The table below lists the Young's modulus, elastic constant C33 and mean nearest-neighbour distance of 12 crystals that contain calcium, all calculated with PBEsol in GPAW 26.7.0.

| crystal | Young's modulus (GPa) | C33 (GPa) | mean nearest-neighbour distance (Å) |
|---|---|---|---|
| CaAl2 (I4/mmm) | 46 | 72.7 | 2.92 |
| CaPbO2 (P-6m2) | 89 | 247.4 | 2.45 |
| Rb2Ca2SbAs (P4mm) | 27 | 32.8 | 3.20 |
| CaCd2SbP (P3m1) | 67 | 83.3 | 2.78 |
| CaYAsS (P4/mmm) | 120 | 162.7 | 2.85 |
| CaAlSbO (P6_3mc) | 83 | 88.9 | 2.15 |
| CaMgTe2 (P3m1) | 13 | 43.6 | 2.84 |
| CaMoS4 (I4_1/a) | 34 | 50.8 | 2.31 |
| CaMgS2 (P4/mmm) | 112 | 144.9 | 2.72 |
| CaLiSb (P4/nmm) | 68 | 51.8 | 2.94 |
| CaMoSe4 (I4_1/a) | 21 | 42.2 | 2.44 |
| CaIn2Te4 (I-4) | 18 | 12.9 | 2.84 |

Across the table, the Young's modulus ranges from 13 GPa for CaMgTe2 to 120 GPa for CaYAsS. There is a general tendency for the elastic constant C33 to be higher where the Young's modulus is higher. Compared with CaMgTe2, Rb2Ca2SbAs has a higher Young's modulus (27 GPa vs. 13 GPa) and still a lower elastic constant C33 (32.8 GPa vs. 43.6 GPa), contrary to the trend. Averaged over the 3 entries that contain sulfur, the Young's modulus is 89 GPa, whereas the remaining crystals average 48 GPa.